The band gap and electron affinity of films that contain tellurium

Calculations with r2SCAN+D3(BJ) in the unnamed code give the band gap and electron affinity of the 9 films that contain tellurium collected in the table.

```
crystal,crystal structure,film,band gap (eV),electron affinity (eV)
Ag2GeTeS2(010),Imm2,5.9 Å,0.7,4.4
MgZnHgTe3(100),Imm2,11.2 Å,1.6,3.8
GaHgSbTe(11-20),R3m,4.4 Å,1.4,3.8
Zn2BeTeSe2(11-20),P3m1,6.0 Å,2.2,3.7
MgHgTe2(110),I-42d,6.8 Å,1.9,3.6
Zn4CdTe4Se(100),Imm2,8.6 Å,2.2,3.4
Zn5Be15Te2S18(11-20),–,"9 Å, Te at the surface",2.9,3.4
MgZn2Te3(100),Imm2,10.9 Å,2.4,3.2
Sr5TeSe4(001),I4/m,12.6 Å,2.6,2.2
```

The largest band gap in the table belongs to Zn5Be15Te2S18(11-20), at 2.9 eV, and the smallest to Ag2GeTeS2(010), at 0.7 eV. On the whole, the electron affinity is smaller where the band gap is larger, though the tendency is not without exceptions. Not every pair fits, however. For Zn5Be15Te2S18(11-20) and MgZn2Te3(100) the band gap is 2.9 eV and 2.4 eV, and the electron affinity is 3.4 eV and 3.2 eV, so the larger band gap here goes with the larger electron affinity. The 5 crystals that contain zinc have a mean band gap of 2.3 eV, the others one of 1.6 eV.